# Computed values of lattice parameter b and formation energy for crystals of space group Pm that contain phosphorus

I used UPET 0.3.1 with PET-OMat-S+D3(BJ) to calculate the lattice parameter b and formation energy for 13 crystals of space group Pm that contain phosphorus. The table gives the values I obtained.

| crystal | b (Å) | formation energy (eV/atom) |
|---|---|---|
| In4SbAsP2 | 4.319 | -0.10 |
| GaIn5P6 | 4.110 | -0.21 |
| AlIn3As2P2 | 4.152 | -0.23 |
| Ga4SbAsP2 | 4.012 | -0.24 |
| AlGa2BP4 | 3.652 | -0.30 |
| AlInAsP | 4.079 | -0.32 |
| Al4GaIn3As2P6 | 3.999 | -0.35 |
| Al4SbAsP2 | 4.007 | -0.35 |
| Al4Ga3InAs2P6 | 3.925 | -0.42 |
| Al2GaInP4 | 3.916 | -0.43 |
| Al2Ga2AsP3 | 3.891 | -0.45 |
| ScAl4Ga2InP8 | 3.906 | -0.50 |
| ScAl2GaP4 | 3.895 | -0.58 |

In general I found that a higher formation energy goes together with a larger lattice parameter b, but not in every case. For AlGa2BP4 and Al4Ga3InAs2P6, the relation is reversed. The formation energy of AlGa2BP4 is higher (-0.30 eV/atom against -0.42 eV/atom), but its lattice parameter b is smaller (3.652 Å against 3.925 Å). Of all the crystals in the table, In4SbAsP2 has the highest formation energy (-0.10 eV/atom) and ScAl2GaP4 the lowest (-0.58 eV/atom). For Al4SbAsP2 -0.35 eV/atom, Ga4SbAsP2 -0.24 eV/atom, In4SbAsP2 -0.10 eV/atom, where only one element changes down a group, I found that the formation energy goes up with each step.